### Survey of crystals that contain oxygen with respect to minimum direct gap and effective electron mass

The following table contains 9 crystals that contain oxygen. For each, the minimum direct gap and effective electron mass were computed with LDA (VWN) in FLEUR. Prior to these calculations, all structures were relaxed with PBE.

<table>
<tr><th>crystal</th><th>structure</th><th>minimum direct gap (eV)</th><th>electron mass (mₑ)</th></tr>
<tr><td>Sc2SeO2</td><td>I4/mmm</td><td>1.9</td><td>3.214</td></tr>
<tr><td>Li6HgO4</td><td>P4_2/nmc</td><td>1.8</td><td>0.543</td></tr>
<tr><td>Li2TaNbO6</td><td>P4/m</td><td>2.3</td><td>0.442</td></tr>
<tr><td>HfGeO4</td><td>Cmmm</td><td>1.4</td><td>0.318</td></tr>
<tr><td>NaCoO2</td><td>R-3m</td><td>0.8</td><td>1.107</td></tr>
<tr><td>LiBiO3</td><td>R-3c</td><td>0.6</td><td>0.530</td></tr>
<tr><td>Mg2ZrSnO6</td><td>P4/mmm</td><td>1.0</td><td>0.244</td></tr>
<tr><td>Li2TaSbO6</td><td>P4/m</td><td>2.3</td><td>0.351</td></tr>
<tr><td>LiAlO2</td><td>R-3m</td><td>6.2</td><td>0.515</td></tr>
</table>

No crystal in the table exceeds the minimum direct gap of LiAlO2, which is 6.2 eV, and none falls below that of LiBiO3, which is 0.6 eV. For the crystals listed, the effective electron mass gives no reliable indication of the minimum direct gap.